This file covers 11 crystals of space group P6/mmm. Their volume per atom and density are results of calculations with PBE in the unnamed plane-wave code, not measured values. Mean atomic masses are included for reference. They follow from the formula of each crystal.

```
crystal	volume per atom (Å³)	density (g/cm³)	mean atomic mass (u)
W2Br2F	31.46	5.77	109.3
Hf3Si2F	26.49	6.38	101.8
Ti5C	24.50	2.84	41.9
Na2Ta	21.79	5.76	75.6
GaAs	19.18	6.26	72.3
WS2F	18.07	6.13	66.7
Ge2TeO3	17.67	5.03	53.5
Y2RhC3	16.43	5.33	52.8
ZrH5	12.49	2.13	16.0
RuC5	9.25	4.82	26.9
Li3C8	7.31	2.41	10.6
```

W2Br2F shows the largest volume per atom in the set, 31.46 Å³, while Li3C8 shows the smallest, 7.31 Å³. Crystals with a higher mean atomic mass tend to have a larger volume per atom as well, although the relation is not strict.

One case that departs from this is WS2F, whose mean atomic mass of 66.7 u exceeds the 41.9 u of Ti5C, while its volume per atom of 18.07 Å³ is smaller than the 24.50 Å³ of Ti5C. Of the crystals listed, 3 contain fluorine. Their mean volume per atom is 25.34 Å³, against 16.08 Å³ for the remainder.